We calculated the maximum zone-centre phonon frequency without LO shift, band gap and minimum optical phonon frequency of 9 crystals of space group P-6m2 that contain oxygen with PBEsol in the unnamed code and give the results in the table.

| crystal | max. phonon at Γ, no LO shift (cm⁻¹) | band gap (eV) | min. optical phonon at Γ (cm⁻¹) |
|---|---|---|---|
| SiCO4 | 1333 | 5.705 | −287 |
| Al2GaInO6 | 867 | 1.977 | −208 |
| HfGeO4 | 1033 | 4.447 | −86 |
| La2ScAlO6 | 857 | 3.226 | −29 |
| Y2GaInO6 | 693 | 2.302 | 17 |
| Y2AgAuO4 | 668 | 2.407 | 29 |
| Sc2AgAuO4 | 681 | 1.576 | 43 |
| ScAlIn2O6 | 732 | 2.204 | 82 |
| LaLuO3 | 624 | 1.770 | 82 |

In most cases a crystal whose band gap is larger than another's also has a maximum zone-centre phonon frequency without LO shift that is higher. This does not hold for Y2AgAuO4 against Al2GaInO6. With 2.407 eV its band gap is larger than the 1.977 eV of Al2GaInO6, but its maximum zone-centre phonon frequency without LO shift is lower: 668 cm⁻¹ compared with 867 cm⁻¹.

As a rule, PBEsol underestimates band gaps relative to measured values. In the table of phonon frequencies, a negative value stands for an imaginary frequency. Where one appears, the structure is not stable in this form. Some of these crystals exist only on paper. Calculations like these do not show which of them can be made.